## Band gaps of crystals of two elements

Using VASP 6.6.1, the band gaps of the 15 crystals of two elements collected in this table were computed with r2SCAN+rVV10. Structural relaxation had been carried out separately with r2SCAN+D3(BJ), prior to the calculations reported here. Unlike the other columns, the mean atomic mass comes from the formula alone, not from the calculations.

| crystal | structure | band gap (eV) | mean atomic mass (u) |
|---|---|---|---|
| CF4 | C2/c | 10.35 | 17.6 |
| AlCl3 | C2/m | 5.83 | 33.3 |
| SnCl4 | P2/c | 2.91 | 52.1 |
| GaS | R-3m | 1.93 | 50.9 |
| In2S3 | Cmc2_1 | 1.74 | 65.2 |
| SnS2 | CdI2 type | 1.73 | 60.9 |
| IrBr3 | C2/m | 1.72 | 108.0 |
| GaSe | P6_3mc | 1.39 | 74.3 |
| In2Se3 | R-3m | 0.26 | 93.3 |
| PtPb2 | P31m | 0.00 | 203.2 |
| PdBi2 | C2/m | 0.00 | 174.8 |
| TaS2 | P6_3/mmc | 0.00 | 81.7 |
| WTe2 | Pmn2_1 | 0.00 | 146.3 |
| NbS2 | P6_3/mmc | 0.00 | 52.3 |
| ZrTe2 | R-3m | 0.00 | 115.5 |

There is a general tendency for the band gap to be smaller where the mean atomic mass is higher. Compared with NbS2, IrBr3 has a higher mean atomic mass (108.0 u vs. 52.3 u) and still a larger band gap (1.72 eV vs. 0.00 eV), contrary to the trend.